Band gap, effective hole mass, formation energy and volume per atom of crystals that contain scandium

The table that follows gathers 14 crystals that contain scandium together with their band gap, effective hole mass, formation energy and volume per atom. The values are not measured but calculated, with r2SCAN as implemented in VASP 6.6.1.

```
crystal            band gap (eV)  hole mass (mₑ)  formation energy (eV/atom)  volume per atom (Å³)
KScSiO4 (P6_3)             4.803            2.75                     −3.1205                16.732
ScInCdO4 (R3m)             1.697            2.18                     −2.3257                13.852
ScTa2AlO8 (P2)             4.046            1.91                     −3.3524                10.887
YScBN3 (Pm)                1.281            1.13                     −1.2054                12.891
ScAl2GaS6 (R3)             1.857            0.97                     −1.2744                18.432
YScB2S6 (R-3)              2.051            0.65                     −1.3386                20.607
Y2ScInN4 (Cm)              1.379            0.62                     −1.5152                13.411
LaScAlN3 (P3m1)            0.296            0.61                     −1.4371                12.432
MgSc2Se4 (spinel)          1.531            0.46                     −1.8420                24.934
Y3Sc2GaN6 (Cm)             0.825            0.44                     −1.6969                12.880
Y2Sc2InN5 (R3m)            0.980            0.44                     −1.6438                12.971
Sc4InN5 (R-3m)             0.851            0.40                     −1.7466                11.713
YSc2AlN4 (Cmmm)            0.585            0.39                     −1.8398                11.452
Sc5GaN6 (P-6m2)            1.380            0.33                     −1.7750                13.109
```

Looking down the table, I see that the crystals with a larger effective hole mass mostly show a larger band gap too. Consider LaScAlN3 and Sc5GaN6. The effective hole mass is 0.61 mₑ for LaScAlN3 and 0.33 mₑ for Sc5GaN6, so LaScAlN3 has the larger effective hole mass. Its band gap, however, is smaller: 0.296 eV, as against 1.380 eV. I find another exception in YScBN3 and MgSc2Se4. With an effective hole mass of 1.13 mₑ, YScBN3 exceeds MgSc2Se4 (0.46 mₑ), but the band gap of YScBN3, 1.281 eV, is smaller than the 1.531 eV found for MgSc2Se4.